# Table of densities for crystals of space group P6_3/mmc

This table covers 16 crystals of space group P6_3/mmc. Their densities were obtained from calculations with PBEsol in the unnamed plane-wave code. The mean atomic mass is determined by the formula and is independent of the calculations.

| crystal | mean atomic mass (u) | density (g/cm³) |
|---|---|---|
| Au | 197 | 19.22 |
| Yb | 173 | 8.83 |
| BiTe | 168 | 6.95 |
| Hf2PbC | 144 | 13.62 |
| Ba | 137 | 3.95 |
| VBi | 130 | 7.99 |
| Ta2GaC | 111 | 13.17 |
| CuSn3 | 105 | 7.36 |
| Ge2Sn | 88 | 6.94 |
| GaSe | 74 | 5.36 |
| Ge | 73 | 5.29 |
| TiAs | 61 | 6.08 |
| CaSe | 60 | 3.19 |
| Cr2GeC | 47 | 7.24 |
| Ti3AlC2 | 32 | 4.33 |
| AlN | 20 | 3.48 |

Of all entries, the highest density belongs to Au (19.22 g/cm³) and the lowest density to CaSe (3.19 g/cm³). The mean atomic mass and the density tend to rise together in this table. Ba has a higher mean atomic mass than Cr2GeC (137 u against 47 u), yet its density is lower, at 3.95 g/cm³ against 7.24 g/cm³. Although its atoms are heavier, Ba is the less dense of the two because they take up more room, with a volume per atom of 57.8 Å³ against 10.8 Å³ for Cr2GeC. BiTe is a further exception when compared with Ta2GaC. Its mean atomic mass is higher, 168 u versus 111 u, but its density is lower, 6.95 g/cm³ versus 13.17 g/cm³. The volume per atom of BiTe is 40.2 Å³, against 14.0 Å³ for Ta2GaC. This larger volume explains why BiTe is the less dense crystal even though its atoms are heavier on average.